This table holds calculated volume per atom and density for 11 crystals of space group P2_1/m. I ran the calculations in UPET 0.3.1 at the PET-OMat-S level.

```
crystal  volume per atom (Å³)  density (g/cm³)
Ga2InN3                13.000              6.3
NiPdSi2                13.656              6.7
TaNbO5                 14.403              5.8
CuAg                   14.848              9.6
NiPdGe2                15.185              8.5
Ti2AlCu                15.405              5.0
WMo3                   16.247             12.1
NbMo3                  16.748              9.4
NiPdSn2                18.560              9.0
LiSbS2                 21.672              3.7
Si3Sn                  23.704              3.6
```

There is no clear tendency linking the density with the volume per atom among these crystals. Density is the mean atomic mass divided by the volume per atom. With the mass in u and the volume in Å³, multiplying by 1.6605 gives the density in g/cm³. The density of WMo3, 12.1 g/cm³, is the highest in the table, and that of Si3Sn, 3.6 g/cm³, is the lowest. The density grows steadily as the changing element moves down its group (NiPdSi2 6.7 g/cm³, NiPdGe2 8.5 g/cm³, NiPdSn2 9.0 g/cm³).